The values of volume per atom and formation energy in the table come from PBE calculations in VASP on 6 crystals that contain tin.

| crystal | structure | volume per atom (Å³) | formation energy (eV/atom) |
|---|---|---|---|
| SnSiO4 | F222 | 17.79 | -2.022 |
| ZnSnO2 | R-3m | 13.26 | -0.958 |
| Mg2Sn2TeSe2S | Pmmm | 25.31 | -0.677 |
| Si4Ge5Sn | R3m | 23.39 | 0.066 |
| V10ZnSn7 | P-31m | 16.91 | 0.082 |
| Si16Ge2SnPb | Pm | 22.25 | 0.117 |

The formation energy ranges from -2.022 eV/atom for SnSiO4 to 0.117 eV/atom for Si16Ge2SnPb. Sorting by the volume per atom leaves the formation energy without any clear pattern.